The table lists the band gap, minimum optical phonon frequency and mean nearest-neighbour distance of 6 crystals that contain sodium, calculated with PBE+D3(BJ) in SIESTA.

```
crystal	band gap (eV)	min. optical phonon at Γ (cm⁻¹)	mean nearest-neighbour distance (Å)
Na2Te3 (Cmce)	0.4	-35.50	3.10
Na2Cd3Te4 (P-43m)	1.1	25.56	2.89
Na6BiSb (P-6m2)	0.2	44.05	3.09
Na6BiAs (P-6m2)	0.0	50.37	2.97
Na2CuBr3 (P-3m1)	1.8	54.14	2.82
NaMgAs (P4/nmm)	1.1	119.45	2.76
```

The mean nearest-neighbour distance mostly falls as the minimum optical phonon frequency rises: a higher minimum optical phonon frequency tends to mean a smaller mean nearest-neighbour distance. One exception is Na6BiSb. Its minimum optical phonon frequency is higher than that of Na2Cd3Te4, 44.05 cm⁻¹ against 25.56 cm⁻¹, but its mean nearest-neighbour distance is larger, 3.09 Å against 2.89 Å. Na2Te3 has the largest mean nearest-neighbour distance, 3.10 Å, and NaMgAs the smallest, 2.76 Å. Band gaps calculated with PBE+D3(BJ) are usually smaller than measured ones. In this table a negative frequency stands for an imaginary one, which means the structure is not stable in this form.